## Table of minimum direct gaps for crystals that contain magnesium

Please find below the minimum direct gaps of 9 crystals that contain magnesium, which I calculated with HSE06@PBE in GPAW. Before these calculations, the structures were relaxed with PBEsol. I should add that the mean atomic mass comes from the formula, not from the calculations.

\begin{tabular}{lrrr}
\hline
crystal & structure & mean atomic mass (u) & minimum direct gap (eV) \\
\hline
MgGeO3 & C2/m & 29 & 4.5 \\
Mg4ZnO5 & Immm & 24 & 5.5 \\
MgSnBi2O6 & P4/mmm & 66 & 2.6 \\
Mg4TeSe3 & P-43m & 58 & 3.0 \\
BaMgS2 & R-3m & 56 & 3.7 \\
MgZnGe2O6 & Cm & 33 & 3.9 \\
MgPbTeSe & Pmm2 & 110 & 0.7 \\
MgZnO2 & I4\_1/amd & 30 & 4.8 \\
MgZn2CdSe4 & Amm2 & 73 & 2.2 \\
\hline
\end{tabular}

The mean atomic mass and the minimum direct gap tend to move in opposite directions: crystals with a higher mean atomic mass mostly show a smaller minimum direct gap. This does not hold for MgZnO2 and MgGeO3. The mean atomic mass of MgZnO2 is higher, at 30 u against 29 u, but its minimum direct gap is larger, at 4.8 eV against 4.5 eV. The mean minimum direct gap is 2.0 eV for the 3 crystals that contain selenium, against 4.2 eV for the rest. Of the crystals in the table, Mg4ZnO5 has the largest minimum direct gap, at 5.5 eV, and MgPbTeSe has the smallest minimum direct gap, at 0.7 eV.